Minimum direct gaps across a set of crystals of space group P-6m2 that contain nitrogen

Using LDA calculations run in Quantum ESPRESSO 7.5, the minimum direct gaps were determined for 6 crystals of space group P-6m2 that contain nitrogen. The results are shown below. All structures entering these calculations had previously been relaxed with PBE+D3(BJ). Of the quantities in the table, the mean atomic mass is the one that follows from the formula rather than from a calculation.

<table>
<tr><th>crystal</th><th>minimum direct gap (eV)</th><th>mean atomic mass (u)</th></tr>
<tr><td>Al2PN</td><td>0.6</td><td>24.74</td></tr>
<tr><td>AlB5N6</td><td>2.6</td><td>13.76</td></tr>
<tr><td>GaAlN2</td><td>1.9</td><td>31.18</td></tr>
<tr><td>B4AsN3</td><td>0.4</td><td>20.02</td></tr>
<tr><td>B4PN3</td><td>0.3</td><td>14.53</td></tr>
<tr><td>AlBN2</td><td>2.3</td><td>16.45</td></tr>
</table>

The mean atomic mass and the minimum direct gap do not appear to be related in any consistent way for these crystals. Of the crystals listed, AlB5N6 has the largest minimum direct gap (2.6 eV), while the smallest minimum direct gap belongs to B4PN3 (0.3 eV).